Table of electron mean free path at 300 K, formation energy, electron–phonon coupling constant and c-axis phonon-limited resistivity at 300 K for crystals of two elements

The table lists the electron mean free path at 300 K, formation energy, electron–phonon coupling constant and c-axis phonon-limited resistivity at 300 K of 10 crystals of two elements. All values were calculated with PBEsol in the unnamed code.

```
crystal,electron mean free path at 300 K (nm),formation energy (eV/atom),electron–phonon coupling λ,c-axis phonon-limited resistivity at 300 K (μΩ cm)
Cu2Mo (P6/mmm),4.27,0.2361,0.56,19.9
NiCu3 (I4/mmm),36.74,0.0122,0.08,2.0
TiCu2 (P6/mmm),4.24,-0.1320,0.52,16.1
InPd5 (R32),15.17,-0.3001,0.14,13.4
Al5Pd (I4/mcm),14.41,-0.3210,0.26,8.2
Ti5Ru3 (P4/mmm),8.51,-0.5918,0.27,55.9
Mo2P3 (P-6m2),10.25,-0.6407,0.21,82.0
VP (NiAs type),5.26,-0.9260,0.33,22.0
YTe (WC type),2.69,-1.3604,0.56,63.2
HfP (P6_3/mmc),12.11,-1.3732,0.21,32.9
```

Sort the crystals by formation energy. The c-axis phonon-limited resistivity at 300 K then mostly falls. So a higher formation energy tends to mean a lower c-axis phonon-limited resistivity at 300 K. The trend fails for Cu2Mo and Al5Pd. Their formation energy values are 0.2361 eV/atom and -0.3210 eV/atom. Their c-axis phonon-limited resistivity at 300 K values are 19.9 μΩ cm and 8.2 μΩ cm. The c-axis phonon-limited resistivity at 300 K of Cu2Mo is higher, although its formation energy is higher. Another exception is Mo2P3 compared with HfP. Its formation energy is higher: -0.6407 eV/atom, while HfP has -1.3732 eV/atom. Still, its c-axis phonon-limited resistivity at 300 K of 82.0 μΩ cm is higher than the 32.9 μΩ cm of HfP. Now group the crystals. Those that contain copper number 3. Their formation energy averages 0.0388 eV/atom, against -0.7876 eV/atom for the others.